We calculated the minimum direct gap, effective electron mass and effective hole mass of 11 crystals of space group C2 with PBE in GPAW. The table collects the results. All crystal structures were relaxed beforehand with PBEsol. Mean atomic masses are taken from the formulas, not from the calculations.

```
crystal,mean atomic mass (u),minimum direct gap (eV),electron mass (mₑ),hole mass (mₑ)
Hf2GeO6,58.4,4.34,0.6,4.0
Sn3CO8,41.3,1.67,0.4,3.1
Ge3CO8,29.8,3.45,0.5,3.0
NaLi3H8N4,6.7,2.86,0.5,2.9
Si2CO6,18.2,6.47,0.5,2.7
Hf2Se3S,104.3,1.99,1.1,2.0
SiS2,30.7,2.40,0.6,1.5
SiSe2,62.0,1.62,0.5,1.2
AlAgAs2P2,57.8,1.25,0.2,0.6
Ga3In5S8,65.0,1.00,0.3,0.4
Al6SbAs2P3,43.9,1.17,0.3,0.3
```

The effective hole mass ranges from 0.3 mₑ for Al6SbAs2P3 to 4.0 mₑ for Hf2GeO6. A larger effective hole mass mostly goes with a larger minimum direct gap. Sn3CO8 runs against this tendency: its effective hole mass is larger than that of Si2CO6 (3.1 mₑ vs. 2.7 mₑ), but its minimum direct gap is smaller (1.67 eV vs. 6.47 eV). Averaged over the 4 crystals that contain oxygen, the effective hole mass is 3.2 mₑ. The remaining crystals average 1.3 mₑ.